Outward shift of the neighbours, maximum shift of a host atom and maximum gap near the Fermi level for point defects in crystals that contain aluminium

Below are 14 point defects in crystals that contain aluminium with their outward shift of the neighbours, maximum shift of a host atom and maximum gap near the Fermi level. All values come from PBEsol calculations run in GPAW 26.7.0.

\begin{tabular}{lrrrrr}
\hline
crystal & crystal structure & defect & mean outward shift of neighbours (Å) & max. shift of a host atom (Å) & max. gap near the Fermi level (eV) \\
\hline
ScAlIn2N4 & Cmmm & In-on-Al antisite, cell of 32 atoms & 0.120 & 0.17 & 1.05 \\
AlGa5As6 & Cm & Al-on-Ga antisite (site 3 of 5), cell of 24 atoms & -0.005 & 0.01 & 0.68 \\
NbAlO4 & I-4m2 & Al-on-Nb antisite, cell of 30 atoms & -0.025 & 0.10 & 2.28 \\
AlP & zinc blende & P-on-Al antisite, cell of 54 atoms & -0.036 & 0.04 & 0.62 \\
AlGaF6 & P4/mmm & Al-on-Ga antisite, cell of 32 atoms & -0.060 & 0.06 & 5.23 \\
Sc3Al2N5 & C2/m & Al-on-Sc antisite (site 1 of 2), cell of 30 atoms & -0.069 & 0.08 & 0.74 \\
Al2TeSe & – & Se-on-Te antisite, sheet, cell of 36 atoms & -0.071 & 0.09 & 1.61 \\
Al2O3 & R3m & O vacancy (site 1 of 3), cell of 34 atoms & -0.129 & 0.13 & 3.29 \\
Al2AsP & P3m1 & As vacancy, cell of 35 atoms & -0.165 & 0.48 & 0.90 \\
Al3SbAs2 & P3m1 & Al vacancy (next to 4 As), cell of 23 atoms & -0.194 & 0.23 & 0.78 \\
Ga3AlAs4 & Pm & Al vacancy (site 2 of 2), cell of 31 atoms & -0.235 & 0.28 & 0.45 \\
AlGa2P3 & P3m1 & P vacancy (site 4 of 6), cell of 35 atoms & -0.245 & 0.33 & 0.53 \\
GaAlAs2 & P3m1 & Al vacancy, −0.8\% biaxial strain in the (0001) plane, cell of 35 atoms & -0.282 & 0.33 & 0.62 \\
AlInAs2 & R3m & In vacancy (site 1 of 2), cell of 31 atoms & -0.338 & 0.41 & 0.47 \\
\hline
\end{tabular}

At the two ends of the maximum shift of a host atom range are the As vacancy in Al2AsP, with 0.48 Å, and the Al-on-Ga antisite in AlGa5As6, with 0.01 Å. Sorting by maximum shift of a host atom roughly reverses the order by outward shift of the neighbours: a larger maximum shift of a host atom mostly goes with a smaller outward shift of the neighbours.

The tendency does not hold for the In-on-Al antisite in ScAlIn2N4 and the Al-on-Ga antisite in AlGaF6. With a maximum shift of a host atom of 0.17 Å against 0.06 Å, the In-on-Al antisite in ScAlIn2N4 still has an outward shift of the neighbours of 0.120 Å, which is larger than the -0.060 Å of the Al-on-Ga antisite in AlGaF6. Crystals that contain arsenic (6 of them) average 0.29 Å in maximum shift of a host atom, compared with 0.12 Å for the remaining entries.